I calculated the formation energies of 10 crystals that contain tungsten with PBE+D3(BJ), using GPAW 26.7.0, and collected the results in the table below. Note on the mean atomic mass: it is derived from the formula, not from the calculations.

| crystal | structure | mean atomic mass (u) | formation energy (eV/atom) |
|---|---|---|---|
| Ta3WSeS7 | P3m1 | 85.8 | -1.069 |
| VW3Te2Se6 | Pmm2 | 111.0 | -0.457 |
| TiTaW2Se8 | Pmm2 | 102.4 | -0.700 |
| TaW3Te2Se6 | Pmm2 | 121.8 | -0.482 |
| Ta2W2Se5S3 | P3m1 | 101.7 | -0.806 |
| TaNbW2S8 | Pmm2 | 74.8 | -1.061 |
| NbWSe2S2 | P3m1 | 83.1 | -0.878 |
| VW3Se4S4 | P3m1 | 87.2 | -0.779 |
| TaW3Te2Se6 | Pm | 121.8 | -0.490 |
| NbWS4 | Pmmn | 67.5 | -1.070 |

On the whole, a higher formation energy goes with a higher mean atomic mass in this table. VW3Te2Se6 has a higher formation energy than TaW3Te2Se6 (Pm) (-0.457 eV/atom against -0.490 eV/atom), yet its mean atomic mass is lower (111.0 u against 121.8 u). The mean formation energy comes to -0.476 eV/atom over the 3 crystals that contain tellurium, and to -0.909 eV/atom over all others.